Here you'll find 6 films with (010) faces. For each, the surface energy, work function and density of states near the Fermi level were calculated with PBE in VASP 6.6.1.

```
crystal         crystal structure    film  surface energy (J/m²)  work function (eV)  DOS within 0.2 eV of the Fermi level (states/eV per atom)
ZrTa3C4(010)               P2_1/m   8.0 Å                  3.242               3.716                                                      0.379
TaNbC2(010)                  C2/m  14.2 Å                  3.119               3.976                                                      0.423
CaSb2(010)                 P2_1/m   6.4 Å                  0.647               3.978                                                      0.864
VMoGe4(010)                P2_1/m   5.2 Å                  1.556               4.497                                                      0.952
TaNb3AsP3(010)                 Cm   8.4 Å                  2.535               4.611                                                      0.637
TaW(010)                     Cmmm  13.9 Å                  2.728               4.758                                                      0.858
```

- The density of states near the Fermi level ranges from 0.379 states/eV per atom for ZrTa3C4(010) up to 0.952 states/eV per atom for VMoGe4(010).
- On the whole, a higher density of states near the Fermi level goes along with a lower surface energy in this table.
- Not every pair fits. The density of states near the Fermi level of VMoGe4(010) is higher than that of CaSb2(010) (0.952 states/eV per atom against 0.864 states/eV per atom), and still the surface energy of VMoGe4(010) is higher (1.556 J/m² against 0.647 J/m²).
- With a density of states near the Fermi level of 0.864 states/eV per atom for CaSb2(010) and 0.858 states/eV per atom for TaW(010), the two are almost level, yet their values of surface energy differ clearly, at 0.647 J/m² and 2.728 J/m².